Crystals of space group I4/mmm: density of states near the Fermi level and Fermi velocity

The table lists the density of states near the Fermi level and Fermi velocity of 13 crystals of space group I4/mmm, calculated with PBEsol in CP2K. Geometries come from an earlier relaxation with r2SCAN.

```
crystal  DOS within 0.2 eV of the Fermi level (states/eV per atom)  mean Fermi velocity (×10⁵ m/s)
Cr2Al                                                         0.87                            2.69
PdPt3                                                         1.84                            3.26
Ta2V                                                          1.54                            3.96
ScCu2                                                         0.39                            5.06
Cu3Pd                                                         0.34                            7.62
LiCu3                                                         0.30                            8.76
Ag3Pd                                                         0.30                            9.59
Cu2Pb                                                         0.39                            9.73
MgCu2                                                         0.33                            9.85
LiAg3                                                         0.29                           10.82
ZnCu2                                                         0.29                           10.92
CdCu2                                                         0.30                           10.98
Cd                                                            0.31                           14.43
```

Where the density of states near the Fermi level is higher, the Fermi velocity is usually lower. MgCu2 has a higher density of states near the Fermi level than LiCu3 (0.33 states/eV per atom against 0.30 states/eV per atom). Its Fermi velocity is nevertheless higher: 9.85 ×10⁵ m/s against 8.76 ×10⁵ m/s.